**Crystals that contain nickel: calculated Poisson's ratio, shear modulus, bulk modulus and mean nearest-neighbour distance**

The table lists the Poisson's ratio, shear modulus, bulk modulus and mean nearest-neighbour distance of 10 crystals that contain nickel, calculated with PET-OMat-S in UPET 0.3.1.

```
crystal         structure  Poisson's ratio  shear modulus (GPa)  bulk modulus (GPa)  mean nearest-neighbour distance (Å)
NiPdSn2            Pmc2_1           0.3559                 31.4                  99                                2.619
Al9CoNi5               R3           0.2451                 81.5                 133                                2.433
Ni3PdSiGe3             Pm           0.3341                 51.0                 134                                2.376
Mn4FeCo4Ni4Cu3       I4mm           0.3460                 57.2                 167                                2.447
Co2NiRhRu              Cm           0.2415                104.4                 167                                2.521
NiPd                P-3m1           0.3687                 50.7                 176                                2.531
Fe3NiPt2             C2/m           0.3164                 74.4                 178                                2.622
Nb3AlNiMo3           Pmm2           0.3183                 76.3                 185                                2.579
NbCoNiIr             Pmmm           0.2722                125.7                 234                                2.638
CoNi2PdB4              Pm           0.3368                 91.7                 250                                1.964
```

Knowing the bulk modulus of a crystal in this set gives little indication of its mean nearest-neighbour distance. NbCoNiIr has the largest mean nearest-neighbour distance in the table, at 2.638 Å, while CoNi2PdB4 has the smallest, at 1.964 Å.